Calculated minimum direct gap, volume per atom and density of crystals that contain bromine

Calculations with r2SCAN in the unnamed plane-wave code gave the minimum direct gap, volume per atom and density shown here for 9 crystals that contain bromine.

```json
[
  {"crystal": "K2Li2AsBr", "structure": "R3m", "minimum direct gap (eV)": 0.684, "volume per atom (Å³)": 33.6, "density (g/cm³)": 2.0},
  {"crystal": "Cs2SnBr6", "structure": "Fm-3m", "minimum direct gap (eV)": 1.823, "volume per atom (Å³)": 36.8, "density (g/cm³)": 4.3},
  {"crystal": "Cs2IBr", "structure": "R-3m", "minimum direct gap (eV)": 4.461, "volume per atom (Å³)": 53.7, "density (g/cm³)": 3.7},
  {"crystal": "Cs2BrF", "structure": "R-3m", "minimum direct gap (eV)": 4.974, "volume per atom (Å³)": 36.3, "density (g/cm³)": 4.2},
  {"crystal": "NaBr", "structure": "rock salt", "minimum direct gap (eV)": 4.984, "volume per atom (Å³)": 26.3, "density (g/cm³)": 3.2},
  {"crystal": "Ba5Br8Cl2", "structure": "P4/n", "minimum direct gap (eV)": 4.987, "volume per atom (Å³)": 35.5, "density (g/cm³)": 4.4},
  {"crystal": "Li6BrClO2", "structure": "P4/mmm", "minimum direct gap (eV)": 5.375, "volume per atom (Å³)": 11.9, "density (g/cm³)": 2.6},
  {"crystal": "Na5BrCl4", "structure": "I4/mmm", "minimum direct gap (eV)": 5.556, "volume per atom (Å³)": 23.0, "density (g/cm³)": 2.4},
  {"crystal": "Li5BrCl4", "structure": "I4/mmm", "minimum direct gap (eV)": 6.795, "volume per atom (Å³)": 17.5, "density (g/cm³)": 2.4}
]
```

The table shows a tendency for the volume per atom to be smaller in crystals whose minimum direct gap is larger. Against the trend, Cs2IBr, although its minimum direct gap (4.461 eV) is larger than that of K2Li2AsBr (0.684 eV), has a volume per atom of 53.7 Å³, which is larger than the 33.6 Å³ of K2Li2AsBr.

The largest minimum direct gap in the table belongs to Li5BrCl4 (6.795 eV), the smallest minimum direct gap to K2Li2AsBr (0.684 eV). Mean minimum direct gap: 5.678 eV for the 4 crystals that contain chlorine, 3.385 eV for the rest.